Volume per atom, band gap and formation energy for crystals of space group Fd-3m

Calculations with rev-vdW-DF2 in VASP 6.6.1 supplied the volume per atom, band gap and formation energy shown here for 8 crystals of space group Fd-3m. Unlike the other columns, the mean atomic mass comes directly from the formula, not from calculation.

\begin{tabular}{lrrrr}
\hline
crystal & volume per atom (Å³) & band gap (eV) & mean atomic mass (u) & formation energy (eV/atom) \\
\hline
P2O3 & 16.6 & 4.10 & 22 & -1.64 \\
Sb2O3 & 17.1 & 2.92 & 58 & -1.47 \\
Bi2O3 & 17.8 & 2.37 & 93 & -1.31 \\
SnS2 & 23.5 & 0.99 & 61 & -0.53 \\
MnS2 & 17.4 & 0.00 & 40 & -0.69 \\
CrS2 & 17.2 & 0.00 & 39 & -0.66 \\
CrSe2 & 20.3 & 0.00 & 70 & -0.41 \\
MoO2 & 11.4 & 0.00 & 43 & -1.75 \\
\hline
\end{tabular}

Values of volume per atom range from 11.4 Å³ for MoO2 up to 23.5 Å³ for SnS2. As a rule, though not always, the entries with a higher formation energy also show a larger volume per atom. CrS2 and Bi2O3 run against this tendency: CrS2 has the higher formation energy of the two (-0.66 eV/atom against -1.31 eV/atom), yet its volume per atom is smaller (17.2 Å³ against 17.8 Å³). Crystals that contain oxygen, 4 in all, reach a mean volume per atom of 15.7 Å³. The remaining ones come to 19.6 Å³.